## Results for crystals of space group Pm-3m: density and volume per atom

The table lists the density and volume per atom of 9 crystals of space group Pm-3m, which we calculate with LDA in VASP 6.6.1.

\begin{tabular}{lrr}
\hline
crystal & density (g/cm³) & volume per atom (Å³) \\
\hline
Au & 17.17 & 19.05 \\
Rh & 11.17 & 15.30 \\
Mn & 8.20 & 11.12 \\
La & 7.35 & 31.39 \\
V & 6.25 & 13.54 \\
Ti & 4.79 & 16.58 \\
Mg3SnO & 4.41 & 15.65 \\
Li3TeH & 3.65 & 13.60 \\
Mg & 1.60 & 25.24 \\
\hline
\end{tabular}

We find no clear link between density and volume per atom here. Mean atomic mass over volume per atom gives the density. In units of u and Å³, a factor of 1.6605 converts it to g/cm³. Of all entries, Au shows the highest density (17.17 g/cm³) and Mg the lowest density (1.60 g/cm³).